# Results for crystals that contain strontium: formation energy and mean nearest-neighbour distance

For 16 crystals that contain strontium, we calculated the formation energy and mean nearest-neighbour distance with PBEsol, using VASP. The results are collected in the table. The column with the mean atomic mass was not calculated in the simulations but taken from the formula of each crystal.

```
crystal       structure  mean atomic mass (u)  formation energy (eV/atom)  mean nearest-neighbour distance (Å)
Ba2SrHfTi2O9       Cmmm                 52.03                     −3.3349                               2.1362
SrSbP            P4/nmm                 80.12                     −0.6893                               2.6437
SrCaH4           Pmn2_1                 21.96                     −0.5952                               2.3365
SrCaZrPtO6         Pmmm                 51.00                     −2.4239                               2.1523
BaSrHfPbO6         Pmmm                 70.66                     −2.6113                               2.2387
Sr2PtGe3         P6/mmm                 98.04                      0.0950                               2.7067
Sr2NbRuO6        P4/mcc                 46.52                     −2.5440                               2.1037
SrMnPb2          P4/nmm                139.24                     −0.0331                               3.0167
Sr3Hf2PbO9        P-3m1                 64.74                     −2.8883                               2.2211
SrCaCr2O5          Pmmm                 34.63                     −2.3638                               2.0320
SrZn3Cu2         P6/mmm                 68.48                     −0.1638                               2.6426
SrEuGe4           I-4m2                 88.35                     −0.5568                               2.6932
SrRuO3             Pnma                 47.34                     −1.9015                               2.0737
Sr2LaTaO6        P4/mmm                 59.11                     −2.8264                               2.2452
Sr2CdPt2           Immm                135.56                     −0.6958                               2.8921
SrLaAgTeO6        F-43m                 55.80                     −1.8709                               2.1533
```

Of all crystals in the table, Sr2PtGe3 has the highest formation energy (0.0950 eV/atom), and Ba2SrHfTi2O9 has the lowest formation energy (−3.3349 eV/atom). On the whole, the formation energy rises with the mean nearest-neighbour distance: where the mean nearest-neighbour distance is larger, the formation energy is mostly higher too.

One exception is Sr3Hf2PbO9, whose mean nearest-neighbour distance of 2.2211 Å is larger than the 2.0320 Å of SrCaCr2O5, whilst its formation energy, −2.8883 eV/atom, is lower than −2.3638 eV/atom. On average, the formation energy is −2.5294 eV/atom for the 9 crystals that contain oxygen. For the remaining crystals it is −0.3770 eV/atom. Ba2SrHfTi2O9 and SrLaAgTeO6 have nearly the same mean nearest-neighbour distance (2.1362 Å and 2.1533 Å), but their formation energy differs clearly: −3.3349 eV/atom against −1.8709 eV/atom.